The formation energy and band gap of crystals of space group Imm2 that contain antimony

Calculations with PBEsol in Quantum ESPRESSO 7.5 gave the formation energy and band gap of 15 crystals of space group Imm2 that contain antimony. The table below shows the results. The mean atomic mass was not computed in the calculations. It is derived from the formula. Calculations of this kind do not show whether all of these crystals can be made. Some of them exist only on paper.

```
crystal	formation energy (eV/atom)	mean atomic mass (u)	band gap (eV)
Al3SbAsP	-0.335	51	1.01
Al4GaSb5	-0.122	79	0.91
Al2BSbAs2	-0.097	56	0.74
Al6InSb5As2	-0.168	74	0.68
Al3In2Sb5	-0.095	92	0.56
B3SbAsP	0.059	43	0.45
Ga3SbAsP	-0.234	73	0.25
AlGa6Sb7	-0.121	93	0.17
AlGa4In2Sb7	-0.090	99	0.00
AlIn2Sb2N	-0.043	86	0.00
GaIn2Sb2As	-0.110	103	0.00
AlInSbAs3	0.014	81	0.00
AlIn4Sb5	-0.079	110	0.00
GaIn2Sb3	-0.085	111	0.00
InSb	-0.016	118	0.00
```

Going down the group gives the series B3SbAsP 0.45 eV, Al3SbAsP 1.01 eV, Ga3SbAsP 0.25 eV. The band gap goes up at some steps and down at others. Most crystals with a higher mean atomic mass show a smaller band gap. Al4GaSb5 and B3SbAsP are an exception. Al4GaSb5 has the higher mean atomic mass (79 u against 43 u). Yet its band gap is larger, at 0.91 eV against 0.45 eV. The mean atomic mass of AlGa6Sb7, 93 u, is higher than the 81 u of AlInSbAs3. Even so, the band gap of AlGa6Sb7 is larger, at 0.17 eV compared with 0.00 eV for AlInSbAs3. This is also an exception. The table holds 9 crystals that contain indium. The mean band gap is 0.14 eV for these and 0.59 eV for the rest. The mean atomic mass is almost equal for Al6InSb5As2 (74 u) and Ga3SbAsP (73 u). The band gap is not: 0.68 eV against 0.25 eV.